Listed below are 12 point defects in crystals that contain hafnium together with their maximum shift of a host atom and maximum gap near the Fermi level. All values were obtained from PBE+D3(BJ) calculations performed in VASP.

| crystal | crystal structure | defect | max. shift of a host atom (Å) | max. gap near the Fermi level (eV) |
|---|---|---|---|---|
| ZrHfSe2S2 | P-3m1 | S-on-Se antisite, cell of 24 atoms | 0.0 | 0.217 |
| Hf3Se2S4 | P3m1 | Se-on-S antisite (site 3 of 4), cell of 36 atoms | 0.0 | 0.398 |
| HfSeS | P2/m | Se-on-Hf antisite (next to 4 S and 2 Se), −3% biaxial strain in the (100) plane, cell of 24 atoms | 0.0 | 0.240 |
| ZrHf3Se2S6 | Cm | Se-on-S antisite (site 4 of 6), cell of 24 atoms | 0.0 | 0.376 |
| HfNCl | Pmmn | N vacancy, cell of 23 atoms | 0.1 | 1.404 |
| HfS2 | CdI2 type | H interstitial, +3% biaxial strain in the (0001) plane, cell of 28 atoms | 0.1 | 1.050 |
| Hf3SeS5 | Cm | S vacancy (site 3 of 5), cell of 26 atoms | 0.3 | 1.029 |
| ZrHfSe4 | P-3m1 | Hf vacancy, +1.5% biaxial strain in the (0001) plane, cell of 23 atoms | 0.8 | 0.477 |
| HfSe2 | CdI2 type | O interstitial, cell of 28 atoms | 1.0 | 0.545 |
| HfSnS4 | P-3m1 | S interstitial, cell of 25 atoms | 1.0 | 0.624 |
| ZrHfSeS3 | P3m1 | Zr vacancy, cell of 23 atoms | 1.6 | 0.783 |
| HfCl4 | P2/c | Hf vacancy, cell of 29 atoms | 2.2 | 1.936 |

In general, a larger maximum shift of a host atom is accompanied by a larger maximum gap near the Fermi level, with some exceptions. The tendency does not hold for the O interstitial in HfSe2 and the N vacancy in HfNCl. Although the maximum shift of a host atom of the O interstitial in HfSe2 is larger (1.0 Å compared with 0.1 Å), its maximum gap near the Fermi level, 0.545 eV, is smaller than that of the N vacancy in HfNCl, 1.404 eV. A second departure from the tendency appears in the comparison of the S interstitial in HfSnS4 with the H interstitial in HfS2. Here the S interstitial in HfSnS4 has the larger maximum shift of a host atom (1.0 Å versus 0.1 Å), whereas its maximum gap near the Fermi level, 0.624 eV, is smaller than the 1.050 eV computed for the H interstitial in HfS2. The maximum gap near the Fermi level ranges from 0.217 eV for the S-on-Se antisite in ZrHfSe2S2 to 1.936 eV for the Hf vacancy in HfCl4.